The table below lists the band gap and ionisation energy of 10 films with (10-10) faces, all calculated with LDA in GPAW. Note for beginners: the structures were not relaxed with the same method. That step was done beforehand with PBE.

```json
[
  {"crystal": "BN(10-10)", "crystal structure": "wurtzite", "film": "8.8 Å", "band gap (eV)": 3.670, "ionisation energy (eV)": 6.7},
  {"crystal": "MgTe(10-10)", "crystal structure": "wurtzite", "film": "12.0 Å", "band gap (eV)": 2.226, "ionisation energy (eV)": 6.1},
  {"crystal": "GaN(10-10)", "crystal structure": "wurtzite", "film": "5.6 Å", "band gap (eV)": 1.830, "ionisation energy (eV)": 6.1},
  {"crystal": "CdSe(10-10)", "crystal structure": "wurtzite", "film": "11.4 Å", "band gap (eV)": 1.020, "ionisation energy (eV)": 6.0},
  {"crystal": "AlP(10-10)", "crystal structure": "wurtzite", "film": "13.5 Å", "band gap (eV)": 1.683, "ionisation energy (eV)": 5.7},
  {"crystal": "CdTe(10-10)", "crystal structure": "wurtzite", "film": "16.2 Å", "band gap (eV)": 0.887, "ionisation energy (eV)": 5.5},
  {"crystal": "SiC(10-10)", "crystal structure": "wurtzite", "film": "5.4 Å, H-capped", "band gap (eV)": 3.455, "ionisation energy (eV)": 5.1},
  {"crystal": "Si(10-10)", "crystal structure": "R-3", "film": "8.9 Å, H-capped", "band gap (eV)": 0.739, "ionisation energy (eV)": 4.8},
  {"crystal": "GaSb(10-10)", "crystal structure": "wurtzite", "film": "15.2 Å", "band gap (eV)": 0.307, "ionisation energy (eV)": 4.7},
  {"crystal": "Zn3TeS2(10-10)", "crystal structure": "–", "film": "10 Å, Te at the surface", "band gap (eV)": 0.686, "ionisation energy (eV)": 4.7}
]
```

The band gap ranges from 0.307 eV for GaSb(10-10) up to 3.670 eV for BN(10-10). There is a tendency here: the larger the band gap, the higher the ionisation energy. It does not hold for every pair. Compare SiC(10-10) with CdSe(10-10). Although SiC(10-10) has the larger band gap of the two (3.455 eV and 1.020 eV), its ionisation energy of 5.1 eV is lower than the 6.0 eV of CdSe(10-10).